### Calculated density, lattice thermal conductivity at 300 K and elastic constant C44 for a set of crystals of space group R3m

Listed below are 10 crystals of space group R3m together with their density, lattice thermal conductivity at 300 K and elastic constant C44. These quantities were computed with PET-OMAD-S+D3(BJ), and the calculations were run in UPET 0.3.1. Computations of this nature leave open whether every one of these crystals can be produced, and a number of them remain theoretical.

```
crystal     density (g/cm³)  lattice thermal conductivity at 300 K (W/(m K))  C44 (GPa)
Zn5Te2Se2S              5.5                                                9         22
Sc2GaIn2N5              6.9                                                7         90
Mg2Cd2TeS3              4.1                                                3         14
AlInO3                  5.9                                               30        107
YSc2In2N5               6.6                                               11         97
Cd5Te2Se2S              5.8                                                2         11
Y2ScGaN4                6.1                                                6         89
AlGaIn2Sb4              5.5                                                9         19
Sc2AlIn2N5              6.4                                                9        102
ScAl2GaN4               5.1                                               14        140
```

In general, the elastic constant C44 tends to be higher where the lattice thermal conductivity at 300 K is higher. A counterexample is provided by Zn5Te2Se2S and Sc2GaIn2N5. With a lattice thermal conductivity at 300 K of 9 W/(m K), Zn5Te2Se2S exceeds the 7 W/(m K) of Sc2GaIn2N5 in this respect, yet its elastic constant C44 is lower: 22 GPa, as opposed to 90 GPa for Sc2GaIn2N5. Among the crystals in the table, ScAl2GaN4 has the highest elastic constant C44, at 140 GPa, and Cd5Te2Se2S has the lowest elastic constant C44, at 11 GPa.